**Density, formation energy and mean nearest-neighbour distance of crystals of space group P3m1**

For 14 crystals of space group P3m1, the table gives the density, formation energy and mean nearest-neighbour distance. The calculations used PET-OMat-S as implemented in UPET. The mean atomic mass needs no calculation. It follows from the formula.

| crystal | mean atomic mass (u) | density (g/cm³) | formation energy (eV/atom) | mean nearest-neighbour distance (Å) |
|---|---|---|---|---|
| Co2NiAg | 71.1 | 9.295 | 0.26 | 2.50 |
| HfSi2Ge2C | 65.3 | 6.531 | 0.18 | 2.22 |
| Si2GeC3 | 27.5 | 4.136 | -0.04 | 1.90 |
| In3SbAsP | 95.4 | 5.143 | -0.15 | 2.66 |
| NbMoSiC | 57.2 | 7.164 | -0.22 | 2.31 |
| Zn2Hg2Te2SeS | 112.3 | 6.400 | -0.35 | 2.55 |
| MgCo6Si4Ge2 | 48.9 | 6.581 | -0.37 | 2.37 |
| AlSiP | 28.7 | 2.288 | -0.37 | 2.35 |
| Zr3V3C4 | 47.5 | 5.906 | -0.45 | 2.14 |
| Zn2CdHgSe4 | 95.0 | 5.862 | -0.53 | 2.54 |
| Ti2PbCN2 | 57.2 | 7.380 | -0.55 | 2.15 |
| AlPtIr | 138.1 | 15.583 | -0.56 | 2.55 |
| Ta2CrMoP4 | 79.2 | 8.946 | -0.72 | 2.45 |
| Al2GaInN4 | 36.8 | 5.012 | -0.77 | 1.95 |

The mean nearest-neighbour distance is largest for In3SbAsP and smallest for Si2GeC3. The mean nearest-neighbour distance tends to be larger in crystals whose mean atomic mass is higher. HfSi2Ge2C and MgCo6Si4Ge2 go against this tendency. The mean atomic mass of HfSi2Ge2C is higher (65.3 u against 48.9 u), yet its mean nearest-neighbour distance is smaller (2.22 Å against 2.37 Å).

Some of these crystals exist only on paper. The calculations do not show whether all of them can be made.